# Crystals that contain silver compared by volume per atom, maximum zone-centre phonon frequency without LO shift and density

GPAW calculations with WC gave the volume per atom, maximum zone-centre phonon frequency without LO shift and density of the 7 crystals that contain silver in the table.

\begin{tabular}{lrrr}
\hline
crystal & volume per atom (Å³) & max. phonon at Γ, no LO shift (cm⁻¹) & density (g/cm³) \\
\hline
InAgSe2 (P-4m2) & 27.3 & 205 & 5.80 \\
Ag3P (ReO3 type) & 26.4 & 370 & 5.57 \\
LiAg2Sb (Heusler) & 18.4 & 254 & 7.77 \\
CdAg (CsCl type) & 18.1 & 138 & 10.10 \\
MgAg (CsCl type) & 17.8 & 207 & 6.18 \\
LiInAg2 (Heusler) & 17.3 & 310 & 8.11 \\
GaAg (CsCl type) & 17.0 & 120 & 8.68 \\
\hline
\end{tabular}

The density is highest for CdAg (10.10 g/cm³) and lowest for Ag3P (5.57 g/cm³). On the whole, the volume per atom is smaller for crystals whose density is higher. An exception: CdAg has a higher density than LiInAg2 (10.10 g/cm³ against 8.11 g/cm³), yet its volume per atom is larger (18.1 Å³ against 17.3 Å³). The higher density of CdAg despite its larger volume per atom comes from its heavier atoms: 110.14 u on average, against 84.38 u for LiInAg2.